We calculated the density and mean nearest-neighbour distance of 14 crystals that contain strontium with PET-OMAD-S+D3(BJ). The calculations used UPET. The table gives the results. The mean atomic mass comes from the chemical formula, not from the calculations.

| crystal | mean atomic mass (u) | density (g/cm³) | mean nearest-neighbour distance (Å) |
|---|---|---|---|
| SrSe (rock salt) | 83.3 | 4.848 | 3.06 |
| Sr4SO3 (Pm-3m) | 53.8 | 4.671 | 2.67 |
| BaSrTi2O6 (I4mm) | 41.7 | 5.792 | 2.09 |
| Sr2IBr3 (P-6m2) | 90.3 | 3.279 | 2.94 |
| SrZrO3 (cubic perovskite) | 45.4 | 5.452 | 2.22 |
| Sr2ZrHfO6 (Fm-3m) | 54.1 | 6.570 | 2.21 |
| SrLiHfBiO6 (F-43m) | 57.8 | 7.087 | 2.20 |
| SrHfS3 (P4mm) | 72.5 | 5.148 | 2.54 |
| SrTiO3 (P4/mbm) | 36.7 | 5.285 | 2.09 |
| Sr4Se3S (Pm-3m) | 77.4 | 4.617 | 3.03 |
| Sr2ZnWO6 (Fm-3m) | 52.0 | 7.083 | 2.10 |
| Sr4S3O (Pm-3m) | 57.8 | 4.049 | 2.87 |
| SrCaTiSnO6 (Pmmm) | 39.0 | 5.337 | 2.10 |
| SrPbAsI (Pmm2) | 124.2 | 4.778 | 2.89 |

A trend links the two properties. When the mean atomic mass is higher, the mean nearest-neighbour distance is usually larger as well. SrLiHfBiO6 and Sr4SO3 go against this trend. The mean atomic mass of SrLiHfBiO6 is higher (57.8 u against 53.8 u). Yet its mean nearest-neighbour distance is smaller: 2.20 Å against 2.67 Å.